## Minimum direct gap and lattice parameter a of crystals of space group P31m that contain antimony

This table covers 6 crystals of space group P31m that contain antimony. It gives their minimum direct gap and lattice parameter a, calculated with PBEsol. The program was VASP 6.6.1. Mean atomic mass comes from the chemical formula alone, not from the calculations.

| crystal | mean atomic mass (u) | minimum direct gap (eV) | a (Å) |
|---|---|---|---|
| Al6SbAs5 | 54.9 | 1.3 | 7.0374 |
| B6Sb5P | 58.7 | 1.0 | 6.2316 |
| Al5InSb6 | 81.7 | 0.8 | 7.5980 |
| Al6SbAs3P2 | 47.5 | 1.7 | 6.9478 |
| Al3B3SbP2N3 | 28.3 | 0.5 | 5.5900 |
| Al5GaSb6 | 77.9 | 0.7 | 7.5210 |

Of all entries, Al5InSb6 has the largest lattice parameter a: 7.5980 Å. At the other end is Al3B3SbP2N3, with 5.5900 Å. There is a positive tendency. Where the lattice parameter a is larger, the mean atomic mass is mostly higher too.

Compare Al6SbAs5 and B6Sb5P. The lattice parameter a of Al6SbAs5 is larger: 7.0374 Å against 6.2316 Å. But its mean atomic mass is lower: 54.9 u against 58.7 u. Of the crystals listed, 3 contain phosphorus. Mean lattice parameter a: 6.2565 Å. Mean for the remainder: 7.3855 Å.